For 9 crystals of space group P4_2/nmc, the table reports the band gaps. These are calculated values: VASP was used with HSE06 throughout. All crystal structures in this set come from an earlier relaxation with PBEsol. The mean atomic mass in the table is not a result of the calculations. It follows directly from the chemical formula.

```
crystal  band gap (eV)  mean atomic mass (u)
Hg3P2              0.0                   133
ZrSe2              1.2                    83
Cd3P2              0.8                    80
CsInCl4            5.3                    65
CsScCl4            6.2                    53
ZrS2               1.6                    52
Zn3P2              1.2                    52
ZrO2               5.7                    41
Mg4OF6             7.3                    21
```

Of all crystals in the table, Mg4OF6 has the largest band gap (7.3 eV) and Hg3P2 the smallest (0.0 eV). Crystals with a larger band gap mostly have a lower mean atomic mass, though not in every case. CsInCl4 and Zn3P2 go against this tendency. The band gap of CsInCl4 (5.3 eV) is larger than that of Zn3P2 (1.2 eV), yet its mean atomic mass (65 u) is higher than the mean atomic mass of Zn3P2 (52 u). For the 3 crystals in the table that contain phosphorus, the band gap averages 0.7 eV, while the remaining crystals average 4.5 eV.